For each of 6 point defects in crystals that contain niobium, the following table gives the change in volume per atom and density of states near the Fermi level as calculated with PBE in ABINIT.

\begin{tabular}{lrrrr}
\hline
crystal & crystal structure & defect & change in volume (\%) & DOS within 0.4 eV of the Fermi level (states/eV per atom) \\
\hline
NbNiSi & half-Heusler & 25\% Co & -0.58 & 0.704 \\
TaNbC2 & P-6m2 & 25\% O & -0.48 & 0.522 \\
NbW4 & R-3m & 25\% Ta & 0.09 & 0.424 \\
Nb2WMo & P2/m & 25\% Sc & 1.69 & 0.957 \\
TaNb & P4/nmm & 25\% Hf & 2.60 & 1.433 \\
NbC & I4/mmm & 25\% S, +1.6\% biaxial strain in the (001) plane & 12.62 & 0.450 \\
\hline
\end{tabular}

No clear relation between the change in volume per atom and the density of states near the Fermi level is apparent in this table. At the upper end of the range of density of states near the Fermi level lies TaNb with 25% Hf with 1.433 states/eV per atom, and at the lower end NbW4 with 25% Ta with 0.424 states/eV per atom.